Here we turn to 9 crystals that contain zirconium. Their formation energy and volume per atom, as calculated with PET-OMAD-S in UPET, are listed in the table that follows. Unlike the other columns, the mean atomic mass is not calculated but simply read off from the formula.

```
crystal,mean atomic mass (u),formation energy (eV/atom),volume per atom (Å³)
ZrW2N3 (P3m1),83.49,-0.4937,12.6
ZrTaSi2 (Pmmm),82.09,-0.4294,16.4
Zr2Ta2SiC3 (R3m),76.06,-0.7600,13.3
ZrTaCN (R3m),74.55,-1.2745,11.4
ZrHfCN (C2/m),73.93,-1.5400,12.0
ZrCu2P2 (P-3m1),56.05,-0.7313,15.0
ZrTi2VSi2Ge2 (Pmm2),54.92,-0.4897,15.3
Zr4CN3 (Cmmm),52.37,-1.7535,12.0
ZrSi2N4 (Cc),29.06,-1.2412,10.7
```

Of the crystals in the table, ZrTaSi2 has the largest volume per atom, 16.4 Å³, and ZrSi2N4 the smallest, 10.7 Å³. We can see a general tendency here: where the formation energy is higher, the volume per atom is mostly larger as well.

The tendency does not hold for ZrSi2N4 and Zr4CN3. With a higher formation energy (-1.2412 eV/atom against -1.7535 eV/atom), ZrSi2N4 still has a smaller volume per atom (10.7 Å³ against 12.0 Å³). A similar formation energy does not guarantee a similar volume per atom. For ZrW2N3 and ZrTi2VSi2Ge2 the formation energy is -0.4937 eV/atom and -0.4897 eV/atom, but the volume per atom is 12.6 Å³ and 15.3 Å³. Averaging over the 5 crystals that contain nitrogen, we obtain a volume per atom of 11.7 Å³, whereas the rest of the table gives 15.0 Å³.